Calculated values only: density of states near the Fermi level and Fermi velocity of 7 crystals that contain nickel, obtained with VASP at the RPBE level. Relaxation of the structures was done separately, with PBE, before the runs listed here. The column for mean atomic mass is taken from the formula of each crystal.

| crystal | structure | DOS within 0.2 eV of the Fermi level (states/eV per atom) | mean Fermi velocity (×10⁵ m/s) | mean atomic mass (u) |
|---|---|---|---|---|
| NiPd | WC type | 2.03 | 1.935 | 82.6 |
| MnNi | CsCl type | 0.74 | 3.296 | 56.8 |
| NiRu | P4/mmm | 1.43 | 3.547 | 79.9 |
| NiCu3 | R-3m | 0.53 | 5.331 | 62.3 |
| Ni2SiGe | Pmm2 | 0.32 | 5.741 | 54.5 |
| InNiCu | P3m1 | 0.51 | 5.741 | 79.0 |
| NiAu2Sn | F-43m | 0.57 | 6.082 | 142.8 |

Sorting by density of states near the Fermi level puts the crystals roughly, but not strictly, in order of falling Fermi velocity. NiAu2Sn and Ni2SiGe go against this: NiAu2Sn has the higher density of states near the Fermi level (0.57 states/eV per atom against 0.32 states/eV per atom), yet its Fermi velocity is higher, 6.082 ×10⁵ m/s against 5.741 ×10⁵ m/s. Between Ni2SiGe (0.32 states/eV per atom) and NiPd (2.03 states/eV per atom) lies the whole spread of density of states near the Fermi level in this table.